## Computed lattice parameter c and band gap across crystals of space group C222_1 that contain oxygen

The table lists the lattice parameter c and band gap of 8 crystals of space group C222_1 that contain oxygen, calculated with r2SCAN in the unnamed plane-wave code.

| crystal | c (Å) | band gap (eV) |
|---|---|---|
| SnO2 | 9.73 | 2.8 |
| SnSiO4 | 7.42 | 3.7 |
| TiO2 | 9.62 | 3.8 |
| GeO2 | 8.58 | 4.3 |
| NaLiAl2O4 | 6.67 | 4.9 |
| SiO2 | 8.21 | 6.3 |
| SiCO4 | 6.18 | 7.4 |
| CO2 | 6.78 | 7.8 |

Where the lattice parameter c is larger, the band gap is usually smaller. The tendency fails for GeO2 and SnSiO4. Although GeO2 has the larger lattice parameter c, 8.58 Å against 7.42 Å, its band gap of 4.3 eV is larger than the 3.7 eV of SnSiO4. The largest lattice parameter c in the table belongs to SnO2, at 9.73 Å, and the smallest to SiCO4, at 6.18 Å. NaLiAl2O4 and CO2 have nearly the same lattice parameter c, 6.67 Å and 6.78 Å, but clearly different band gaps: 4.9 eV and 7.8 eV.